**Maximum zone-centre phonon frequency without LO shift, longitudinal speed of sound and lattice parameter a of crystals of space group Pmmm that contain silicon**

The table lists the maximum zone-centre phonon frequency without LO shift, longitudinal speed of sound and lattice parameter a of 8 crystals of space group Pmmm that contain silicon, calculated with PET-OMAD-S in UPET 0.3.1.

| crystal | max. phonon at Γ, no LO shift (cm⁻¹) | longitudinal speed of sound (km/s) | a (Å) |
|---|---|---|---|
| TiSi3O8 | 908 | 10.772 | 2.73 |
| Hf2SiGeO8 | 922 | 6.840 | 3.01 |
| V2SiGe | 391 | 6.516 | 3.29 |
| ZrTi2VSi4 | 403 | 6.380 | 3.62 |
| ZrVSi2 | 408 | 6.326 | 3.65 |
| ZrMoSi2 | 431 | 6.269 | 3.47 |
| Ti7TaSi8 | 389 | 6.167 | 3.57 |
| Ti3TaSi2Ge2 | 377 | 5.265 | 3.56 |

Crystals with a higher longitudinal speed of sound mostly have a higher maximum zone-centre phonon frequency without LO shift as well. The trend fails for V2SiGe against ZrMoSi2. With the higher longitudinal speed of sound (6.516 km/s against 6.269 km/s), V2SiGe has the lower maximum zone-centre phonon frequency without LO shift (391 cm⁻¹ against 431 cm⁻¹).